### Computed values of Poisson's ratio, longitudinal speed of sound and elastic constant C12 for crystals of two elements

For 12 crystals of two elements, the Poisson's ratio, longitudinal speed of sound and elastic constant C12 were computed at the PBEsol level with VASP 6.6.1. The results are collected in the table.

\begin{tabular}{lrrr}
\hline
crystal & Poisson's ratio & longitudinal speed of sound (km/s) & C12 (GPa) \\
\hline
Si3Ge (R3m) & 0.22 & 7.280 & 49 \\
Si11Ge (P3m1) & 0.23 & 8.102 & 54 \\
Al2Cu (P-3m1) & 0.27 & 6.298 & 56 \\
V2Ga (I4/mmm) & 0.27 & 6.483 & 161 \\
MnNi3 (Cu3Au type) & 0.28 & 6.216 & 159 \\
Zn6Mo (Fm-3m) & 0.30 & 4.891 & 92 \\
NbGe (rock salt) & 0.33 & 5.473 & 47 \\
AgMo3 (P4/mmm) & 0.35 & 5.364 & 189 \\
Al3Cd (P-6m2) & 0.35 & 4.855 & 60 \\
AgI (rock salt) & 0.36 & 3.005 & 34 \\
Ag3Pt (I4/mmm) & 0.37 & 3.973 & 130 \\
NbRu (P4/mmm) & 0.39 & 5.702 & 217 \\
\hline
\end{tabular}

- Crystals with a higher longitudinal speed of sound tend to have a lower Poisson's ratio.
- This tendency is not followed by NbRu and Al3Cd. Although NbRu has the higher longitudinal speed of sound (5.702 km/s against 4.855 km/s), its Poisson's ratio is higher (0.39 against 0.35).
- Among the crystals listed, Si11Ge has the highest longitudinal speed of sound, at 8.102 km/s, and AgI the lowest, at 3.005 km/s.
- A mean longitudinal speed of sound of 4.114 km/s is found for the 3 crystals that contain silver, compared with 6.144 km/s for the remainder.